For 10 crystals that contain nitrogen we computed the longitudinal speed of sound, minimum optical phonon frequency, transverse speed of sound and mean nearest-neighbour distance at the MACE-MPA-0 level in MACE. The results are given in the following table.

```
crystal             longitudinal speed of sound (km/s)  min. optical phonon at Γ (cm⁻¹)  transverse speed of sound (km/s)  mean nearest-neighbour distance (Å)
Al6GaInN8 (C2/m)                                   9.3                           119.31                              5.48                               2.0235
Zr5NbN6 (P-3m1)                                    7.5                            68.01                              4.00                               2.2850
Ga3BP2N2 (P-4m2)                                   5.9                            98.28                              3.33                               2.0088
ZrHf3Nb2N6 (P-3m1)                                 6.3                            62.72                              3.30                               2.2392
Hf3CrN4 (C2/m)                                     5.3                            94.95                              2.84                               2.1896
Ti6NO2 (P-31m)                                     8.0                           141.89                              4.44                               2.0777
DyYN2 (P4/mmm)                                     6.4                           133.30                              3.91                               2.4550
TiNbNO3 (P2_1)                                     7.1                           107.37                              3.72                               1.9824
ZrTi2NbN4 (R3m)                                    8.1                            98.93                              4.39                               2.1771
Y4GaN5 (R-3m)                                      6.4                            58.94                              3.32                               2.3811
```

For the minimum optical phonon frequency, the range runs from 58.94 cm⁻¹ for Y4GaN5 up to 141.89 cm⁻¹ for Ti6NO2. There is a tendency for a higher minimum optical phonon frequency to come with a higher transverse speed of sound, with some exceptions. One exception is Ga3BP2N2 compared with Zr5NbN6: Ga3BP2N2 has the higher minimum optical phonon frequency of the two (98.28 cm⁻¹ against 68.01 cm⁻¹), yet its transverse speed of sound is lower (3.33 km/s against 4.00 km/s). For Ga3BP2N2 the minimum optical phonon frequency is 98.28 cm⁻¹ and for ZrTi2NbN4 it is 98.93 cm⁻¹, which is nearly the same. The transverse speeds of sound differ clearly, though, at 3.33 km/s and 4.39 km/s. The 3 crystals that contain zirconium have a mean minimum optical phonon frequency of 76.55 cm⁻¹, compared with 107.72 cm⁻¹ for the others.